Electron affinity and mean nearest-neighbour distance of sheets that contain germanium

We ran rev-vdW-DF2 calculations in Quantum ESPRESSO 7.5 for 15 sheets that contain germanium. The table shows the resulting electron affinity and mean nearest-neighbour distance.

```
crystal             form  electron affinity (eV)  mean nearest-neighbour distance (Å)
ZnGeCl6     single layer                   5.434                               2.3472
Sc2Ge2S5    single layer                   5.197                               2.5968
Sc2Ge2Se5   single layer                   5.088                               2.7171
GeSb2Te3Se  single layer                   4.851                               2.9285
GeTe        single layer                   4.755                               2.7666
GeC             5 layers                   4.558                               1.8657
GeSnBi4Te8  single layer                   4.455                               3.0566
GeSnSb4Te8      2 layers                   4.429                               3.0218
Ge2IN       single layer                   4.425                               2.1835
GePbS3          2 layers                   4.229                               2.3336
GeSnS3      single layer                   4.032                               2.3138
GeSnSeS         2 layers                   4.024                               2.5542
TiGeO3      single layer                   3.982                               1.9231
GeI2            2 layers                   3.957                               3.0172
GeSe            5 layers                   3.948                               2.5971
```

Electron affinity and mean nearest-neighbour distance seem unrelated in this set of crystals. Neither follows the other in a clear way. For TiGeO3 and GeI2, the electron affinity is close: 3.982 eV versus 3.957 eV. The mean nearest-neighbour distance is not close: 1.9231 Å versus 3.0172 Å.